**Point defects in crystals that contain rhodium: calculated distance to the site's neighbours and substitution energy**

Here are the distance to the site's neighbours and substitution energy I calculated for 15 point defects in crystals that contain rhodium, using PET-OMat-S as implemented in UPET.

```
crystal     crystal structure                                                                defect  mean distance to neighbours (Å)  substitution energy (eV)
Al6CoRh                 P-6m2                                            Sn-doped, cell of 32 atoms                             2.56                       1.9
Rh                        fcc                                            Pb-doped, cell of 27 atoms                             2.78                       1.1
Rh2As            antifluorite                                            Sn-doped, cell of 24 atoms                             2.61                       1.0
LiAl2Rh               Heusler                                            Ge-doped, cell of 32 atoms                             2.59                       0.5
AlRh                CsCl type                                            Pt-doped, cell of 32 atoms                             2.63                       0.5
Li4RhH4                  I4/m                                            Pd-doped, cell of 36 atoms                             1.85                       0.4
MgRh6As4                P-6m2                                            Pt-doped, cell of 33 atoms                             2.58                       0.4
Zr2Rh                  I4/mcm                                            Pd-doped, cell of 24 atoms                             2.84                       0.3
TiCo3Rh3Mo               P4mm                                            Ru-doped, cell of 32 atoms                             2.64                       0.1
Zr2Rh3Mo                 R-3m  Hf-doped, −1.5% biaxial strain in the (0001) plane, cell of 24 atoms                             3.08                       0.0
CoRh                  WC type                                            Fe-doped, cell of 36 atoms                             2.64                      -0.1
Pt3Rh                  P4/mmm   Cu-doped, +2.4% biaxial strain in the (001) plane, cell of 32 atoms                             2.75                      -0.2
Zr2AlRh4Pb               R-3m                                            Sc-doped, cell of 32 atoms                             2.76                      -0.3
CrRh3              Cu3Au type                                            Mo-doped, cell of 32 atoms                             2.69                      -0.4
CuRh2Si               Heusler                                            Zn-doped, cell of 32 atoms                             2.55                      -0.6
```

As far as this table goes, the distance to the site's neighbours shows no clear dependence on the substitution energy. Of all the crystals in the table, Sn-doped Al6CoRh has the highest substitution energy, at 1.9 eV, while Zn-doped CuRh2Si has the lowest, at -0.6 eV.